Below you'll find 12 films with (10-10) faces that contain nitrogen with their density of states near the Fermi level and work function. These are calculated values. The method was PBE, run in VASP 6.6.1. The geometries come from an earlier relaxation with PBEsol. That is not the method behind the values here.

```
crystal	crystal structure	film	DOS within 0.2 eV of the Fermi level (states/eV per atom)	work function (eV)
HfWN2(10-10)	P-3m1	10.1 Å	0.33	3.1
Hf2CN(10-10)	P-3m1	11.0 Å	0.49	3.4
Nb2CN(10-10)	P-3m1	5.2 Å	0.43	3.5
Zr2TiN3(10-10)	P-3m1	10.9 Å	0.42	3.6
Zr2NbC2N(10-10)	P-3m1	11.2 Å	0.38	3.6
Ti2InN3(10-10)	P-3m1	10.6 Å	0.31	3.6
ZrN(10-10)	–	8 Å, N at the surface	0.40	3.9
ZrTi2N3(10-10)	P-3m1	10.6 Å	0.49	4.0
TiMoN2(10-10)	P-3m1	7.4 Å	0.59	4.2
TaMoN2(10-10)	P-3m1	9.9 Å	0.40	4.2
TaN(10-10)	P-62m	16.5 Å	0.24	4.4
Zr3AsN2(10-10)	–	8 Å, As at the surface	0.47	4.8
```

Zr3AsN2(10-10) comes out with the largest work function, 4.8 eV. At the other end is HfWN2(10-10), with 3.1 eV. In this set, the work function doesn't follow the density of states near the Fermi level in any clear direction.